## Crystals that contain scandium: elastic constant C13, bulk modulus, Debye temperature and Poisson's ratio

SevenNet calculations with SevenNet-l3i5 supplied the elastic constant C13, bulk modulus, Debye temperature and Poisson's ratio of the 12 crystals that contain scandium tabulated below.

```
crystal     structure  C13 (GPa)  bulk modulus (GPa)  elastic Debye temperature (K)  Poisson's ratio
ScTaSi2O8       I-4m2     153.42                 230                         655.40            0.310
Y2Sc3AlN6        P3m1      96.74                 181                         670.15            0.257
Sc2InN3         P-3m1      99.95                 180                         603.04            0.268
La2ScAlO6         R-3      96.19                 167                         508.07            0.305
ScIn3O6            R3     105.75                 156                         445.32            0.326
ScAlN2           P3m1     113.07                 154                         616.30            0.325
Sc3AlCd2O8       R-3m      88.37                 142                         484.64            0.329
ScTaFeRu         P4mm     102.91                 137                         281.16            0.352
LuY2ScO6           R3      58.58                 120                         466.60            0.267
Sc6GaTe2        P-62m      53.55                  72                         264.36            0.350
BaSc4Si3       P4/mmm      48.12                  64                         320.70            0.317
ScCuTe2          P3m1      42.70                  57                         194.33            0.365
```

- In this set the elastic constant C13 is highest for ScTaSi2O8 (153.42 GPa) and lowest for ScCuTe2 (42.70 GPa).
- Crystals with a higher bulk modulus tend to have a higher elastic constant C13 as well.
- Y2Sc3AlN6 runs against this tendency: its bulk modulus of 181 GPa is higher than that of ScAlN2 (154 GPa), yet its elastic constant C13, 96.74 GPa, is lower than the 113.07 GPa of ScAlN2.